Calculations with r2SCAN in VASP 6.6.1 gave the density of states near the Fermi level and formation energy of 8 crystals of space group Amm2 that contain germanium shown in the table. Mean atomic mass is derived from the formula, not from the calculations. Whether each crystal can be synthesised is not determined by calculations of this kind, and some of them are hypothetical.

| crystal | DOS within 0.2 eV of the Fermi level (states/eV per atom) | mean atomic mass (u) | formation energy (eV/atom) |
|---|---|---|---|
| CdAu2GeTe4 | 0.391 | 136 | -0.11 |
| CdAu2GeSe4 | 0.386 | 112 | -0.16 |
| NiIrGe | 0.628 | 108 | -0.14 |
| TaWSi2Ge2 | 0.232 | 94 | -0.15 |
| CdAu2GeS4 | 0.164 | 88 | -0.18 |
| Ta2Co4Si3Ge | 0.446 | 75 | -0.32 |
| Hf2Co4Si3Ge | 0.462 | 75 | -0.62 |
| VWSi2Ge2 | 0.324 | 73 | -0.14 |

No clear dependence of density of states near the Fermi level on mean atomic mass is apparent in these data. The series CdAu2GeS4 0.164 states/eV per atom, CdAu2GeSe4 0.386 states/eV per atom, CdAu2GeTe4 0.391 states/eV per atom differs in a single element, taken from successive rows of one group. Density of states near the Fermi level increases throughout.